Here are 9 oxygen vacancies in crystals that contain oxygen, with their defect formation energy and gap between filled and empty levels as calculated with PBEsol using VASP.

| crystal | crystal structure | defect | defect formation energy (eV) | gap between filled and empty levels (eV) |
|---|---|---|---|---|
| AlGaO3 | R-3 | O vacancy, cell of 39 atoms | 5.5 | 3.1 |
| Al4SnO8 | C2/m | O vacancy (next to 3 Al), cell of 25 atoms | 6.4 | 2.6 |
| Al4GeO8 | C2/m | O vacancy (next to 2 Al and 1 Ge), cell of 25 atoms | 5.6 | 2.4 |
| MgZn2O3 | Pmm2 | O vacancy (site 4 of 4), cell of 23 atoms | 4.9 | 1.0 |
| Sc2O3 | R-3c | O vacancy, cell of 39 atoms | 6.7 | 1.0 |
| ZrTiPb2O6 | P4mm | O vacancy (next to 2 Ti), cell of 29 atoms | 4.7 | 0.3 |
| TaVAl2O8 | Cm | O vacancy (site 7 of 8), cell of 35 atoms | 4.5 | 0.2 |
| ZnPbO2 | P4/nmm | O vacancy (next to 4 Pb), cell of 31 atoms | 3.5 | 0.2 |
| Li2MgMn3O8 | R-3m | O vacancy (next to 1 Li and 3 Mn), cell of 27 atoms | 4.0 | 0.0 |

The O vacancy in Sc2O3 tops the list for defect formation energy with 6.7 eV, while the O vacancy in ZnPbO2 comes last with 3.5 eV. By and large, the higher the defect formation energy, the larger the gap between filled and empty levels. Not every pair fits. With a defect formation energy of 6.7 eV, the O vacancy in Sc2O3 is ahead of the O vacancy in AlGaO3 at 5.5 eV, but its gap between filled and empty levels of 1.0 eV is smaller than the 3.1 eV of the O vacancy in AlGaO3. Energies of the defects, all neutral, are given for atoms exchanged with the pure elements.